Below are 7 crystals of space group R32. For each one, the table shows the band gap, mean nearest-neighbour distance and density that come out of our PBE calculations in CP2K.

<table>
<tr><th>crystal</th><th>band gap (eV)</th><th>mean nearest-neighbour distance (Å)</th><th>density (g/cm³)</th></tr>
<tr><td>LuYO3</td><td>4.340</td><td>2.22</td><td>7.220</td></tr>
<tr><td>KLiNb2S6</td><td>0.000</td><td>2.51</td><td>3.280</td></tr>
<tr><td>CO2</td><td>5.655</td><td>1.40</td><td>2.588</td></tr>
<tr><td>Lu2Mg</td><td>0.000</td><td>3.37</td><td>7.539</td></tr>
<tr><td>Ni3S2</td><td>0.000</td><td>2.26</td><td>5.888</td></tr>
<tr><td>GaInO3</td><td>1.242</td><td>2.06</td><td>6.568</td></tr>
<tr><td>TaNb2N3</td><td>0.000</td><td>2.23</td><td>10.310</td></tr>
</table>

Band gap and mean nearest-neighbour distance tend to pull in opposite directions here: a larger band gap usually comes with a smaller mean nearest-neighbour distance. One exception shows up with LuYO3 and GaInO3: LuYO3 has the larger band gap (4.340 eV against 1.242 eV), and still its mean nearest-neighbour distance is larger, 2.22 Å against 2.06 Å. Of all these crystals, CO2 shows the smallest mean nearest-neighbour distance at 1.40 Å, while Lu2Mg reaches 3.37 Å, the largest mean nearest-neighbour distance here.